## Table of work function and density of states near the Fermi level for films that contain zinc

The table lists work function and density of states near the Fermi level for 12 films that contain zinc. All values were calculated with PBEsol in SIESTA 5.4.2. The structures used here come from a prior relaxation with PBE.

| crystal | crystal structure | film | work function (eV) | DOS within 0.2 eV of the Fermi level (states/eV per atom) |
|---|---|---|---|---|
| ZnCuS4(001) | P2_1/c | 5.9 Å | 5.3 | 0.343 |
| ZnSiSb2(11-20) | R3m | 6.4 Å | 4.8 | 0.556 |
| ZnCuSn(110) | Fmmm | 4.5 Å | 4.5 | 0.559 |
| Li2ZnSi3(11-20) | P3m1 | 6.1 Å | 4.2 | 0.361 |
| ZnRuB4(110) | Pmm2 | 9.8 Å | 4.2 | 0.252 |
| ZnNiSn8(100) | C222 | 9.7 Å | 4.2 | 0.491 |
| Mn2ZnAl(110) | P4/mmm | 5.8 Å | 4.1 | 0.750 |
| Hf4ZnCuPt2(110) | – | 9 Å, Zn at the surface | 4.0 | 0.971 |
| Zn2Cu5(11-20) | R-3m | 6.6 Å | 3.9 | 0.370 |
| LaZnNiSi(100) | Cmmm | 10.4 Å | 3.3 | 0.625 |
| Mg4ZnPd(100) | C2/m | 15.1 Å | 2.6 | 0.304 |
| LiZn(111) | – | 14 Å, Li at the surface | 2.5 | 0.335 |

The density of states near the Fermi level ranges from 0.252 states/eV per atom for ZnRuB4(110) to 0.971 states/eV per atom for Hf4ZnCuPt2(110). In this table, the work function and the density of states near the Fermi level show no clear relation.